Summary of calculated electron affinity, minimum direct gap and ionisation energy in films with (110) faces

Below are 8 films with (110) faces with their electron affinity, minimum direct gap and ionisation energy, each calculated with rev-vdW-DF2 using VASP. The crystal structures were relaxed beforehand with PBEsol.

```
crystal      crystal structure                    film  electron affinity (eV)  minimum direct gap (eV)  ionisation energy (eV)
KH(110)              rock salt                   4.0 Å                     1.4                     2.52                     3.6
YAl2N3(110)             Cmc2_1                  15.0 Å                     2.1                     1.90                     4.0
Si(110)                diamond         3.8 Å, H-capped                     3.1                     2.17                     5.3
GaAs(110)          zinc blende                   8.0 Å                     4.2                     1.13                     5.1
ZnSe(110)          zinc blende                  13.9 Å                     4.2                     1.61                     5.8
Pb2TeS(110)             P4/mmm                   9.4 Å                     4.3                     0.16                     4.4
GaP(110)                     –  10 Å, P at the surface                     4.6                     1.65                     5.5
ZnSnP2(110)              I-42d                   8.0 Å                     4.7                     1.07                     5.3
```

Of all the crystals listed, KH(110) has the largest minimum direct gap (2.52 eV) and Pb2TeS(110) the smallest (0.16 eV). Crystals with a larger electron affinity mostly have a smaller minimum direct gap, though the trend is not strict. Compare GaP(110) and GaAs(110). The electron affinity is larger for GaP(110) (4.6 eV against 4.2 eV), but the minimum direct gap of GaP(110) is larger (1.65 eV against 1.13 eV), contrary to the trend.